Below are the elastic constant C33 and refractive index of 19 crystals of space group P4/mmm. They were calculated with PBE. The program was VASP 6.6.1.

```
crystal	C33 (GPa)	long-wavelength refractive index
ZrHfGe2O6	326.05	2.890
ZrSnPb2O6	270.29	2.550
Ca6SbPCl6	81.82	2.113
KLaSn2O6	271.35	2.178
Zr2SnPbO6	295.45	2.687
K2BrCl	43.10	1.545
Ba2TaGaO6	185.30	2.268
Sr2TiSnO6	295.38	2.237
Ca6BiPCl6	78.72	2.135
NaLiTa2O6	446.02	2.286
CdPbF4	140.26	1.777
SrCdF4	140.16	1.581
Na2TaNbO6	422.20	2.385
Cs2BrCl	29.74	1.685
BaSn2PbO6	254.33	2.348
LaLuGa2O6	317.54	2.230
CsTlI2	26.51	2.110
HfAl2PbO6	315.29	2.504
Ca6AsPCl6	89.27	2.103
```

The table shows a tendency. The refractive index mostly grows with the elastic constant C33. Compare NaLiTa2O6 with Zr2SnPbO6. The elastic constant C33 is higher for NaLiTa2O6 (446.02 GPa against 295.45 GPa). The refractive index is lower for NaLiTa2O6 (2.286 against 2.687). This runs against the tendency. Of the crystals in the table, 3 contain zirconium. For these, the refractive index averages 2.709. For the rest, it averages 2.093. ZrHfGe2O6 has the highest refractive index in the table, at 2.890. K2BrCl has the lowest, at 1.545.